The table lists 10 films that contain silicon together with their electron affinity, band gap and ionisation energy. All values were calculated with PBE in CP2K. A different method, PBEsol, was used to relax the structures first.

```
crystal        crystal structure             film  electron affinity (eV)  band gap (eV)  ionisation energy (eV)
Si2Ge3C(010)                  Cm            7.2 Å                     4.7           0.19                   4.892
HfSiO4(110)                F-43m           11.7 Å                     4.6           0.85                   5.435
Si3GeC(010)                   Cm            3.5 Å                     4.2           0.87                   5.095
SiGe3Sn2(100)               Imm2  6.3 Å, H-capped                     3.8           0.77                   4.537
SiSn(100)                   Pmma  4.2 Å, H-capped                     3.7           0.30                   3.992
Si3Ge(11-20)                 R3m  7.8 Å, H-capped                     3.4           1.33                   4.694
SiGe(11-20)                 R-3m  5.9 Å, H-capped                     3.2           1.55                   4.760
Si2Ge(11-20)                P3m1  5.9 Å, H-capped                     3.0           1.56                   4.578
MgSiO3(100)                 Pnma            9.9 Å                     2.9           3.50                   6.442
Al2SiO5(001)                Cmcm            9.1 Å                     2.9           5.09                   8.025
```

For most crystals here, the band gap and the electron affinity change in opposite directions. A larger band gap usually comes with a smaller electron affinity. The tendency does not hold everywhere. Take HfSiO4(110) and SiSn(100). The band gap of HfSiO4(110) is 0.85 eV and that of SiSn(100) is 0.30 eV, so HfSiO4(110) has the larger band gap. Even so, the electron affinity of HfSiO4(110) is larger than that of SiSn(100), 4.6 eV compared with 3.7 eV.